**Crystals with the fluorite structure: density and volume per atom**

Each row is one of 7 crystals with the fluorite structure. The columns hold density and volume per atom. The values come from PBE calculations run in VASP 6.6.1.

```
crystal  density (g/cm³)  volume per atom (Å³)
SiB2                2.85                   9.7
MgF2                3.31                  10.4
NbH2                6.67                   7.9
MnAg2               7.38                  20.3
ReF2               10.11                  12.3
TiHg2              10.70                  23.2
FeIr2              16.05                  15.2
```

A higher density tends to go with a larger volume per atom. NbH2 and SiB2 run against this tendency. The density of NbH2 is higher, at 6.67 g/cm³ against 2.85 g/cm³. Yet its volume per atom is smaller, at 7.9 Å³ against 9.7 Å³. Density is the mean atomic mass divided by the volume per atom. With mass in u and volume in Å³, multiplying by 1.6605 gives g/cm³.